Below are the ionisation energy, band gap and electron affinity of 7 films with (10-10) faces. They were calculated, not measured. The method was PBE+D3, and the program was CP2K 2026.2. Before these calculations, all structures were relaxed with PBE.

| crystal | crystal structure | film | ionisation energy (eV) | band gap (eV) | electron affinity (eV) |
|---|---|---|---|---|---|
| SiC(10-10) | wurtzite | 10.7 Å, H-capped | 4.9 | 2.866 | 2.077 |
| AlN(10-10) | – | 14 Å, Al at the surface | 5.7 | 2.688 | 2.995 |
| MgTe(10-10) | P6_3mc | 4.0 Å | 5.7 | 2.721 | 3.011 |
| ZnS(10-10) | wurtzite | 10.0 Å | 6.1 | 2.232 | 3.821 |
| GaAs(10-10) | wurtzite | 10.6 Å | 4.9 | 0.845 | 4.083 |
| MgZnO2(10-10) | R-3m | 3.5 Å | 5.6 | 1.363 | 4.208 |
| CdS(10-10) | wurtzite | 10.9 Å | 5.9 | 1.463 | 4.486 |

The largest band gap in the table belongs to SiC(10-10), with 2.866 eV. The smallest belongs to GaAs(10-10), with 0.845 eV. The table shows a tendency. A larger electron affinity usually comes with a smaller band gap. An exception appears with CdS(10-10) and GaAs(10-10). With 4.486 eV, CdS(10-10) has the larger electron affinity, while GaAs(10-10) has 4.083 eV. The band gap of CdS(10-10), 1.463 eV, is larger than the 0.845 eV of GaAs(10-10).